Listed below are the mean nearest-neighbour distance, minimum direct gap and effective electron mass of 8 crystals of space group Fm-3m, as calculated with r2SCAN using GPAW.

\begin{tabular}{lrrr}
\hline
crystal & mean nearest-neighbour distance (Å) & minimum direct gap (eV) & electron mass (mₑ) \\
\hline
Mg2ZrSnO6 & 2.17 & 1.724 & 0.31 \\
K2PtI6 & 2.98 & 0.516 & 0.33 \\
Na2InAgF6 & 2.29 & 1.403 & 0.51 \\
CaSiF6 & 1.77 & 8.307 & 0.63 \\
ZrTiSn2O6 & 2.15 & 2.132 & 0.26 \\
Na3AlF6 & 2.04 & 6.988 & 0.58 \\
K3Sb & 3.65 & 1.373 & 0.17 \\
Na2PtI6 & 2.97 & 0.425 & 0.31 \\
\hline
\end{tabular}

Of the crystals listed, K3Sb has the largest mean nearest-neighbour distance (3.65 Å) and CaSiF6 the smallest mean nearest-neighbour distance (1.77 Å). In general, a larger mean nearest-neighbour distance is accompanied by a smaller minimum direct gap. An exception to this trend is K3Sb: its mean nearest-neighbour distance is larger than that of Na2PtI6 (3.65 Å vs 2.97 Å), yet its minimum direct gap is larger (1.373 eV vs 0.425 eV).